### Minimum direct gap, shear modulus and elastic constant C12 for a set of crystals that contain gold

Below are 10 crystals that contain gold with their minimum direct gap, shear modulus and elastic constant C12, all computed with PBE using VASP.

```
crystal       structure  minimum direct gap (eV)  shear modulus (GPa)  C12 (GPa)
CsAu3Se2          P-3m1                      2.4                 2.81        6.0
CsAu3O2           P-3m1                      2.0                 2.11       11.2
CsRbAu2          P4/mmm                      1.8                 6.71        6.5
CsKAu2           P4/mmm                      1.4                 6.50        7.1
RbKAu2          Heusler                      1.4                 7.22        8.1
Cu3AuSO             R3m                      1.1                 4.38       80.0
NbAu3Se4          P-43m                      1.0                16.57       15.8
Li7Au2N3           R-3m                      0.7                38.57       29.8
GaCo4AuS8         F-43m                      0.6                49.93       81.0
ScAuGe     half-Heusler                      0.6                39.05       80.4
```

The 4 crystals that contain caesium have a mean minimum direct gap of 1.9 eV, the others one of 0.9 eV. In this table, a higher shear modulus usually comes with a smaller minimum direct gap. The tendency fails for CsRbAu2 compared with Cu3AuSO. Its shear modulus is higher (6.71 GPa against 4.38 GPa), but its minimum direct gap is larger (1.8 eV against 1.1 eV).